Calculations with LDA in SIESTA 5.4.2 gave the mean nearest-neighbour distance, band gap and density of the 9 crystals of space group R3m listed here. LDA usually gives volumes slightly smaller than measured ones, so the densities here were expected to be slightly too high.

```
crystal     mean nearest-neighbour distance (Å)  band gap (eV)  density (g/cm³)
InBi2SbSe6                               2.8365           0.31              7.0
InBiTe3                                  2.9984           0.00              7.4
NbSiSnC                                  2.1416           0.00              6.4
GeBiSbSe4                                2.8208           0.30              6.7
Si7Ge                                    2.3532           0.44              2.8
GaBAsP                                   2.0889           0.68              4.6
GaIn3As4                                 2.5571           0.00              5.6
GaInCdO4                                 2.0258           0.71              6.8
ScSbTe2Se                                2.8441           0.00              6.1
```

The 3 crystals that contain gallium had a mean band gap of 0.46 eV, the others a mean of 0.17 eV. A larger band gap mostly went together with a smaller mean nearest-neighbour distance. The tendency did not hold for InBi2SbSe6 and NbSiSnC. With a larger band gap (0.31 eV against 0.00 eV), InBi2SbSe6 nevertheless had the larger mean nearest-neighbour distance of the two (2.8365 Å against 2.1416 Å).